Band gaps across a set of crystals of three elements

We calculated the band gaps of 8 crystals of three elements with HSE03, running the calculations in the unnamed plane-wave code. The table gathers the results. The geometry of each crystal comes from an earlier relaxation with PBEsol, a separate method. The mean atomic mass was not calculated in the usual sense. You can get it from the formula alone.

| crystal | structure | mean atomic mass (u) | band gap (eV) |
|---|---|---|---|
| Al2InAs3 | I-4m2 | 66 | 1.737 |
| ZrSeO | P2_13 | 62 | 2.717 |
| Zr4SO7 | Pmm2 | 42 | 2.522 |
| Sc4GaN5 | I4/m | 32 | 1.422 |
| ScGa2N3 | Cmc2_1 | 38 | 4.090 |
| In2SbP | R3m | 96 | 0.000 |
| Sc2BiF9 | Cmmm | 39 | 6.052 |
| Sc4BN5 | C2/m | 26 | 0.889 |

If you look for a link between band gap and mean atomic mass here, you will not find a clear one.